## Crystals of space group I-42m: density and volume per atom

7 crystals of space group I-42m listed. Their density and volume per atom were calculated with Stillinger-Weber, run in LAMMPS. Mean atomic mass is not a calculated result. It follows from the formula.

| crystal | mean atomic mass (u) | density (g/cm³) | volume per atom (Å³) |
|---|---|---|---|
| ZnCdHg2Te4 | 136.17 | 6.986 | 32.366 |
| Cd4Te3Se | 113.93 | 5.855 | 32.310 |
| Hg4Te3Se | 158.02 | 8.140 | 32.234 |
| Hg4Te3S | 152.15 | 8.066 | 31.326 |
| Cd4Te2SeS | 101.98 | 5.658 | 29.931 |
| Cd4TeSeS2 | 90.04 | 5.404 | 27.670 |
| Zn4Te3Se | 90.41 | 5.586 | 26.877 |

ZnCdHg2Te4 has the largest volume per atom in the table, 32.366 Å³. Zn4Te3Se has the smallest, 26.877 Å³. Crystals with a larger volume per atom mostly have a higher mean atomic mass too. Not without exceptions.

ZnCdHg2Te4 is an exception with respect to Hg4Te3Se. Its volume per atom is larger (32.366 Å³ against 32.234 Å³), but its mean atomic mass is lower (136.17 u against 158.02 u). Series with one element swapped down its group: Zn4Te3Se 26.877 Å³, Cd4Te3Se 32.310 Å³, Hg4Te3Se 32.234 Å³. Volume per atom has no consistent trend. These calculations do not show whether all of these crystals can be made. Some exist only on paper.